# Calculated band gaps for crystals of space group C2

The table lists the band gaps of 6 crystals of space group C2, calculated with r2SCAN+rVV10 in VASP 6.6.1. The structures were relaxed beforehand with PBE+D3(BJ), a different method. The mean atomic mass follows from the formula alone and was not calculated.

```
crystal,mean atomic mass (u),band gap (eV)
AlGaCl6,39,4.23
ZnCdP2S6,43,2.49
ZnCdAs2S6,52,1.90
AlB5As3N3,29,1.16
AlPTe2S2,63,0.70
InPTe2S2,78,0.44
```

At 4.23 eV, the band gap of AlGaCl6 is the largest in the table. At 0.44 eV, that of InPTe2S2 is the smallest. Band gap and mean atomic mass mostly run opposite: a larger band gap usually comes with a lower mean atomic mass. ZnCdP2S6 and AlB5As3N3 are an exception. With 2.49 eV against 1.16 eV, ZnCdP2S6 has the larger band gap, yet its mean atomic mass of 43 u is higher than the 29 u of AlB5As3N3. The band gap averages 1.21 eV among the 3 crystals that contain phosphorus and 2.43 eV among the rest.